Table of maximum gap near the Fermi level and change in volume per atom for a set of hafnium-doped crystals

For 10 hafnium-doped crystals, the maximum gap near the Fermi level and change in volume per atom have been calculated with PBEsol, using the unnamed plane-wave code. The results are collected in the table below.

| crystal | crystal structure | defect | max. gap near the Fermi level (eV) | change in volume (%) |
|---|---|---|---|---|
| Li5TaO5 | C2/m | Hf-doped, cell of 66 atoms | 3.8 | 0.768 |
| LaTaO4 | Cmc2_1 | Hf-doped, cell of 24 atoms | 3.5 | -3.631 |
| BaZrO3 | I4/mcm | Hf-doped, cell of 40 atoms | 3.3 | -0.179 |
| ZrTiO4 | P2/c | Hf-doped, cell of 36 atoms | 2.8 | -0.163 |
| ScVO4 | I4_1/amd | Hf-doped, cell of 48 atoms | 2.7 | 1.995 |
| YVO4 | I4_1/a | Hf-doped, cell of 24 atoms | 2.6 | 2.674 |
| YCuO2 | R-3m | Hf-doped, cell of 28 atoms | 2.5 | -1.877 |
| YScIn2N4 | R-3m | Hf-doped, cell of 32 atoms | 1.8 | 0.325 |
| ScAlInN3 | P-3m1 | Hf-doped, cell of 48 atoms | 1.6 | 0.278 |
| Y3Sc2InN6 | P3m1 | Hf-doped, cell of 36 atoms | 0.3 | -1.275 |

The values of change in volume per atom are bounded by those of Hf-doped YVO4 and Hf-doped LaTaO4, at 2.674 % and -3.631 % respectively. No clear relation between change in volume per atom and maximum gap near the Fermi level is apparent in this table.